**Point defects in crystals that contain gold: substitution energy and density of states near the Fermi level**

Calculations with PBEsol, performed in VASP 6.6.1, yield the substitution energy and density of states near the Fermi level of the 10 point defects in crystals that contain gold listed below.

| crystal | crystal structure | defect | substitution energy (eV) | DOS within 0.4 eV of the Fermi level (states/eV per atom) |
|---|---|---|---|---|
| In2Au3Pd6Bi | I4/mmm | Mg-doped, cell of 24 atoms | −1.0 | 0.408 |
| Au | hcp | Pd-doped, cell of 36 atoms | −0.4 | 0.321 |
| AgAu3 | Cu3Au type | Pd-doped, cell of 32 atoms | −0.1 | 0.290 |
| Au2PbP2 | Cmcm | Mg-doped, cell of 30 atoms | −0.1 | 0.310 |
| Li2CdAu | Heusler | Ga-doped, cell of 32 atoms | 0.0 | 0.292 |
| MgAuPd6 | P4/mmm | Ag-doped, cell of 32 atoms | 0.0 | 0.844 |
| Ni4CuAuSn2 | R-3m | Al-doped, cell of 32 atoms | 0.3 | 0.496 |
| LaAl3Au | I4mm | In-doped, cell of 25 atoms | 0.4 | 0.297 |
| CuAu5Sn6 | C2/m | Ga-doped, cell of 36 atoms | 0.4 | 0.378 |
| ZnAu2SnTe4 | I-42m | Bi-doped, cell of 32 atoms | 0.6 | 0.288 |

The density of states near the Fermi level ranges from 0.288 states/eV per atom for Bi-doped ZnAu2SnTe4 to 0.844 states/eV per atom for Ag-doped MgAuPd6. The substitution energy gives no reliable indication of the density of states near the Fermi level in this set. The defects are neutral, and their energies refer to atoms exchanged with the pure elements.